## Crystals that contain gallium: density, band gap and mean nearest-neighbour distance from calculation

Each of the 10 crystals that contain gallium in this table has its density, band gap and mean nearest-neighbour distance from an HSE06 calculation run in the unnamed code.

```
crystal,structure,density (g/cm³),band gap (eV),mean nearest-neighbour distance (Å)
AlGa2Cu3S6,C2/m,3.965,1.825,2.2218
Ga3As2P,I-4m2,4.893,1.725,2.4196
Al5Ga3As4P4,Cm,3.588,1.091,2.3612
Al2Ga3SbP4,R3m,3.840,0.651,2.3889
GaAgHg2Te4,I-42m,6.838,0.558,2.7138
MgGaInSe4,R3m,4.795,0.490,2.5208
Al2Ga4Sb3P3,P3m1,4.445,0.241,2.4619
AlGaCu10Hg4,Cmmm,10.952,0.000,2.5945
Sr3GaO,Pm-3m,4.264,0.000,2.7826
Ga3InBBi5,R3m,7.412,0.000,2.6575
```

No other crystal in the table reaches the mean nearest-neighbour distance of Sr3GaO, 2.7826 Å, and none falls below that of AlGa2Cu3S6, 2.2218 Å. A larger mean nearest-neighbour distance generally goes with a smaller band gap here, although individual crystals may not follow it. The rule does not hold for every pair. GaAgHg2Te4 has a larger mean nearest-neighbour distance than Al2Ga4Sb3P3 (2.7138 Å against 2.4619 Å), yet a larger band gap (0.558 eV against 0.241 eV).